**Crystals of space group Cm that contain arsenic and their calculated formation energy and density**

The following table reports calculated values of the formation energy and density for 13 crystals of space group Cm that contain arsenic, obtained at the r2SCAN level in VASP.

```
crystal         formation energy (eV/atom)  density (g/cm³)
Ga4As3F3                            -1.323              5.0
Ga6SbAs3P2                          -0.394              5.0
AlGa3InSbAs4                        -0.398              5.1
Ga2SbAs                             -0.298              5.4
Al5GaAs2P4                          -0.662              3.1
AlIn4As3P2                          -0.429              4.9
In6SbAs3P2                          -0.336              5.3
Al3GaIn2Sb3As3                      -0.319              4.8
Al6SbAs3P2                          -0.574              3.4
In6Sb5As                            -0.257              5.6
Al3GaIn2As6                         -0.504              4.7
AlGa2InSb2As2                       -0.335              5.1
In4SbAs3                            -0.341              5.6
```

The data suggest that the density is generally higher in crystals whose formation energy is higher. One departure from the trend concerns Al3GaIn2Sb3As3 and AlGa3InSbAs4. Although the formation energy of Al3GaIn2Sb3As3 is higher, at -0.319 eV/atom compared with -0.398 eV/atom, its density is lower, 4.8 g/cm³ against 5.1 g/cm³. A mean density of 4.4 g/cm³ is found for the 7 crystals that contain aluminium, whereas the others reach an average of 5.3 g/cm³. Descending a group in the series Al6SbAs3P2 3.4 g/cm³, Ga6SbAs3P2 5.0 g/cm³, In6SbAs3P2 5.3 g/cm³, with all other elements fixed, one finds the density increasing steadily. Some of the crystals considered here exist only on paper, and calculations of this kind do not reveal whether all of them can be made.